The table below lists the mean nearest-neighbour distance and lattice parameter b of 9 crystals of space group P1 that contain tellurium, calculated with PET-MAD-S 1.6 in UPET. The mean atomic mass in the table is not a calculated result but follows directly from the chemical formula.

| crystal | mean atomic mass (u) | mean nearest-neighbour distance (Å) | b (Å) |
|---|---|---|---|
| Ga2In6Te6SeS | 107 | 2.9170 | 8.56 |
| HgCdTe2 | 142 | 2.7595 | 7.93 |
| Cd4HgTe4Se | 124 | 2.7572 | 7.93 |
| ZnCdHgTe3 | 127 | 2.7111 | 7.83 |
| HfSn3TeSe2S5 | 82 | 2.6116 | 7.53 |
| Cd2Cu4Si2Te7Se | 94 | 2.5337 | 7.39 |
| Zn4Cd8Te4SeS7 | 82 | 2.5058 | 8.45 |
| ZnCu2GeTeSe3 | 79 | 2.4326 | 5.73 |
| Mg2Zn2TeSeS2 | 56 | 2.4325 | 7.10 |

Ordering the crystals by lattice parameter b shows that the mean nearest-neighbour distance mostly follows. Those with a larger lattice parameter b usually have a larger mean nearest-neighbour distance. The trend does not hold for all pairs. The lattice parameter b of Zn4Cd8Te4SeS7 is larger than that of ZnCdHgTe3 (8.45 Å against 7.83 Å), but its mean nearest-neighbour distance is smaller (2.5058 Å against 2.7111 Å). Of all crystals listed, Ga2In6Te6SeS shows the largest lattice parameter b (8.56 Å). At the other end of the range stands ZnCu2GeTeSe3, with 5.73 Å. It should be kept in mind that not every crystal considered here is known to be synthesisable. Some exist only as calculated structures.